Germanium-doped crystals: calculated distance to the site's neighbours and change in volume per atom

I calculated distance to the site's neighbours and change in volume per atom for 8 germanium-doped crystals with MACE-MPA-0+D3(BJ), using MACE. The results are collected in the table below.

<table>
<tr><th>crystal</th><th>crystal structure</th><th>defect</th><th>mean distance to neighbours (Å)</th><th>change in volume (%)</th></tr>
<tr><td>CsRbLiInCl6</td><td>F-43m</td><td>Ge-doped, cell of 40 atoms</td><td>2.607</td><td>0.077</td></tr>
<tr><td>ScAlBi2O6</td><td>R3</td><td>Ge-doped, cell of 30 atoms</td><td>2.288</td><td>-0.555</td></tr>
<tr><td>GaAlSb2</td><td>R3m</td><td>Ge-doped, cell of 28 atoms</td><td>2.478</td><td>-1.241</td></tr>
<tr><td>GaInSeS</td><td>P-6m2</td><td>Ge-doped, cell of 32 atoms</td><td>2.498</td><td>-0.310</td></tr>
<tr><td>HgSe</td><td>P3_221</td><td>Ge-doped, cell of 24 atoms</td><td>2.577</td><td>-1.108</td></tr>
<tr><td>BaSrCd4P4</td><td>C2/m</td><td>Ge-doped, cell of 30 atoms</td><td>2.724</td><td>0.948</td></tr>
<tr><td>GaS</td><td>P6_3/mmc</td><td>Ge-doped, +0.8% biaxial strain in the (0001) plane, cell of 32 atoms</td><td>2.381</td><td>-0.127</td></tr>
<tr><td>Al4SbAs2P</td><td>P3m1</td><td>Ge-doped, cell of 32 atoms</td><td>2.466</td><td>1.426</td></tr>
</table>

Comparing the distance to the site's neighbours with the change in volume per atom, I find no consistent pattern.